What follows is a table of volume per atom, minimum optical phonon frequency and maximum zone-centre phonon frequency without LO shift for 10 crystals that contain osmium, computed with VASP at the PBEsol level.

```
crystal	volume per atom (Å³)	min. optical phonon at Γ (cm⁻¹)	max. phonon at Γ, no LO shift (cm⁻¹)
VAlOs2 (Heusler)	13.36	196.3	355.6
NbAlOs2 (Heusler)	14.68	190.6	311.2
TaAlOs2 (Heusler)	14.69	162.9	308.1
Al4RuOs (C2/m)	13.73	131.8	460.0
LuYCuOs (F-43m)	18.75	103.4	184.3
LuYZnOs (F-43m)	19.39	96.4	185.8
OsSnO (Pmn2_1)	15.50	68.0	566.5
OsS2 (rutile)	17.13	44.4	520.1
OsSe2 (rutile)	20.08	-40.6	311.9
Na2OsBr6 (Fm-3m)	28.04	-67.8	233.1
```

- A larger volume per atom mostly goes together with a lower minimum optical phonon frequency in this set, with some exceptions.
- An example that runs the other way is LuYCuOs, whose volume per atom of 18.75 Å³ is larger than the 15.50 Å³ of OsSnO, while its minimum optical phonon frequency, 103.4 cm⁻¹, is higher than the 68.0 cm⁻¹ found for OsSnO.
- The same kind of departure appears when LuYZnOs is compared with OsS2. The volume per atom of LuYZnOs is larger, at 19.39 Å³ versus 17.13 Å³, while its minimum optical phonon frequency is higher, at 96.4 cm⁻¹ versus 44.4 cm⁻¹.
- In the series VAlOs2 13.36 Å³, NbAlOs2 14.68 Å³, TaAlOs2 14.69 Å³, where only one element changes as it moves down its group, the volume per atom rises at every step.

The phonon frequencies are tabulated with imaginary values written as negative numbers, and a structure with such a value is not stable in this form.